The table lists the Young's modulus and elastic constant C12 of 17 crystals of space group R-3m. We calculate all values with MACE-MPA-0 in MACE.

```
crystal      Young's modulus (GPa)  C12 (GPa)
K4TeSe                        16.6       6.73
Ca3Li3CdPb                    25.1      12.26
SnPbCl4                       28.4      29.48
SnSiO4                        48.7      60.00
CaSnSe2                       64.7      27.10
AuPO2                         70.8      63.14
In4CoAu                       74.2      52.58
Al4Cu                         75.3      67.48
Ni4CuPdSn2                    79.7     126.88
CuScO2                       115.7      76.80
Li2ScTaRh4                   147.0     109.78
MgPtO2                       148.6      72.63
YSc2In2N5                    235.0     107.86
FeCo2Ni4                     239.6     134.07
V5CN4                        246.4     237.24
Zr2Hf2SnO10                  250.3     152.22
Si5PbN8                      396.3     128.22
```

The highest Young's modulus we find is that of Si5PbN8, 396.3 GPa, and the lowest Young's modulus is that of K4TeSe, 16.6 GPa. Crystals with a higher elastic constant C12 tend to have a higher Young's modulus as well. Ni4CuPdSn2 does not follow this trend. Its elastic constant C12 is higher than that of MgPtO2 (126.88 GPa against 72.63 GPa), but its Young's modulus is lower (79.7 GPa against 148.6 GPa). Taking the 3 crystals that contain nitrogen as one group, we obtain a mean Young's modulus of 292.6 GPa. The other crystals give 98.9 GPa.